Mean nearest-neighbour distance and surface energy of films that contain oxygen

For 13 films that contain oxygen, the mean nearest-neighbour distance and surface energy were calculated with MACE-MPA-0 in MACE 0.3.16 and are given in the table.

```
crystal,crystal structure,film,mean nearest-neighbour distance (Å),surface energy (J/m²)
MgSiO3(100),C2/m,18.8 Å,1.7194,0.2
Mn2As2O7(110),C2/m,5.2 Å,1.7913,0.5
NbAlO4(010),Pbcn,5.6 Å,1.8173,0.6
AlBiO3(11-20),R3c,5.4 Å,1.8870,0.5
Ga2O3(10-11),R-3c,6.2 Å,1.8933,0.6
GaInO3(001),C2/m,11.8 Å,1.9168,1.3
MgZn2CdO4(010),Amm2,7.8 Å,1.9449,2.0
ScTaO4(010),P2/c,17.0 Å,1.9513,0.8
ZrO2(100),P4_2/nmc,16.3 Å,2.0774,1.0
In2O3(0001),R-3c,9.7 Å,2.1028,1.1
KLaNb2O6(100),I-42m,11.3 Å,2.1094,0.7
Zn2SO(110),P4/mmm,4.7 Å,2.1678,0.0
Bi2SO2(101),I4/mmm,7.3 Å,2.3245,0.3
```

The mean nearest-neighbour distance ranges from 1.7194 Å for MgSiO3(100) to 2.3245 Å for Bi2SO2(101). The table shows no clear relation between the surface energy and the mean nearest-neighbour distance.